This entry collects change in volume per atom and substitution energy of 9 cadmium-doped crystals. We calculated everything with LDA, using CP2K 2026.2.

| crystal | crystal structure | defect | change in volume (%) | substitution energy (eV) |
|---|---|---|---|---|
| GeSb2Te4 | R-3m | Cd-doped, cell of 28 atoms | -0.65 | -0.29 |
| GaInSb2 | P3m1 | Cd-doped, cell of 36 atoms | -0.42 | 0.43 |
| In2SnBi2 | C2/m | Cd-doped, cell of 30 atoms | -0.37 | 0.14 |
| CaF2 | fluorite | Cd-doped, cell of 48 atoms | -0.06 | 5.69 |
| LaMgNi4 | F-43m | Cd-doped, cell of 24 atoms | 0.41 | 0.07 |
| AlSb | Pa-3 | Cd-doped, cell of 32 atoms | 0.44 | 0.40 |
| AlGaBiAs | R3m | Cd-doped, cell of 28 atoms | 0.68 | 0.59 |
| AlGa2SbAs2 | P3m1 | Cd-doped, cell of 24 atoms | 0.92 | 0.91 |
| AlF3 | R-3c | Cd-doped, cell of 32 atoms | 1.96 | 9.94 |

Of all crystals in the table, Cd-doped AlF3 has the largest change in volume per atom (1.96 %) and Cd-doped GeSb2Te4 the smallest change in volume per atom (-0.65 %). On the whole, crystals with a larger change in volume per atom also have a higher substitution energy, though not every pair follows this. Cd-doped LaMgNi4 and Cd-doped GaInSb2 don't fit this. The change in volume per atom of Cd-doped LaMgNi4 is larger (0.41 % vs. -0.42 %), but its substitution energy of 0.07 eV is lower than the 0.43 eV of Cd-doped GaInSb2. Among the crystals, 4 contain aluminium. Their mean change in volume per atom is 1.00 %, against -0.22 % for the remaining ones.

For the record: neutral defects only, and the energies assume atoms are exchanged with the pure elements.